Point defects in crystals that contain oxygen: maximum atomic spin moment and density of states near the Fermi level

This table holds calculated maximum atomic spin moment and density of states near the Fermi level for 6 point defects in crystals that contain oxygen. The method was PBEsol, run in Quantum ESPRESSO.

| crystal | crystal structure | defect | max. spin moment of an atom (μB) | DOS within 0.4 eV of the Fermi level (states/eV per atom) |
|---|---|---|---|---|
| CrO2 | rutile | 12.5% Fe | 1.67 | 0.48 |
| Zn2CdCuO4 | P3m1 | 6.25% F | 0.00 | 0.35 |
| VClO | – | 12.5% S, sheet | 1.47 | 0.71 |
| VSbO4 | I-4m2 | O vacancy (next to 1 Sb and 2 V), cell of 23 atoms | 1.01 | 0.37 |
| TiVO4 | P-42_1m | V-on-Ti antisite, cell of 24 atoms | 0.82 | 0.39 |
| VO2 | P4_2/mnm | H interstitial, cell of 25 atoms | 0.87 | 0.48 |

The largest maximum atomic spin moment belongs to CrO2 with 12.5% Fe, with 1.67 μB. The smallest maximum atomic spin moment belongs to Zn2CdCuO4 with 6.25% F, with 0.00 μB. Compare the maximum atomic spin moment with the density of states near the Fermi level. In most cases the crystal whose maximum atomic spin moment is larger also has the higher density of states near the Fermi level. CrO2 with 12.5% Fe is an exception. Its maximum atomic spin moment is larger than that of VClO with 12.5% S (1.67 μB against 1.47 μB). Yet its density of states near the Fermi level is lower: 0.48 states/eV per atom against 0.71 states/eV per atom.